**The lattice parameter c, band gap and refractive index of crystals of space group C2**

For 6 crystals of space group C2, the table gives the lattice parameter c, band gap and refractive index. The values come from calculations with r2SCAN, carried out in the unnamed code.

```
crystal    c (Å)  band gap (eV)  long-wavelength refractive index
Si2SnO6     5.66           4.09                              1.63
KInP2S7     6.44           2.52                              2.12
Cs2BiSbO4   5.78           2.66                              1.88
K2BiSbO4    5.79           2.09                              1.94
Na2BiSbO4   5.72           1.53                              2.11
Ag2BiSbO4   5.61           1.35                              2.37
```

The band gap is largest for Si2SnO6 (4.09 eV). It is smallest for Ag2BiSbO4 (1.35 eV). As a rule, a larger band gap goes with a lower refractive index, though the rule need not hold for every pair. One exception is KInP2S7. Its band gap of 2.52 eV exceeds the 2.09 eV of K2BiSbO4, but its refractive index (2.12) is higher than that of K2BiSbO4 (1.94).